Here are 8 point defects in crystals that contain tantalum with their density of states near the Fermi level, change in volume per atom and distance to the site's neighbours. Every value comes from an r2SCAN+D3(BJ)-ATM calculation in the unnamed plane-wave code.

| crystal | crystal structure | defect | DOS within 0.4 eV of the Fermi level (states/eV per atom) | change in volume (%) | mean distance to neighbours (Å) |
|---|---|---|---|---|---|
| TaV2MoSi4 | Pmm2 | 25% Zr | 0.526 | 5.15 | 2.8311 |
| TaVC2 | P4/mmm | Ti-doped, cell of 32 atoms | 0.451 | -0.74 | 2.1348 |
| Ta3Mo3N4 | P4mm | 12.5% O | 0.308 | 0.13 | 2.2163 |
| ZrTa3C4 | Pm-3m | Si-doped, cell of 32 atoms | 0.306 | 3.06 | 2.4196 |
| HfTa3C4 | Pm-3m | O-doped, cell of 32 atoms | 0.293 | 0.17 | 2.3619 |
| TaWMoS6 | P3m1 | N-doped, cell of 36 atoms | 0.258 | -0.79 | 2.0092 |
| HfTaC2 | R-3m | Cl-doped, cell of 28 atoms | 0.226 | 3.41 | 2.5252 |
| TaSiC2 | P3m1 | P-doped, cell of 48 atoms | 0.140 | 2.05 | 2.1848 |

The distance to the site's neighbours spans from N-doped TaWMoS6, at 2.0092 Å, to TaV2MoSi4 with 25% Zr, at 2.8311 Å. On the whole, the crystals with a larger change in volume per atom are also the ones with a larger distance to the site's neighbours. Compare P-doped TaSiC2 and Ta3Mo3N4 with 12.5% O. The change in volume per atom of P-doped TaSiC2 is larger (2.05 % against 0.13 %), but its distance to the site's neighbours is smaller (2.1848 Å against 2.2163 Å).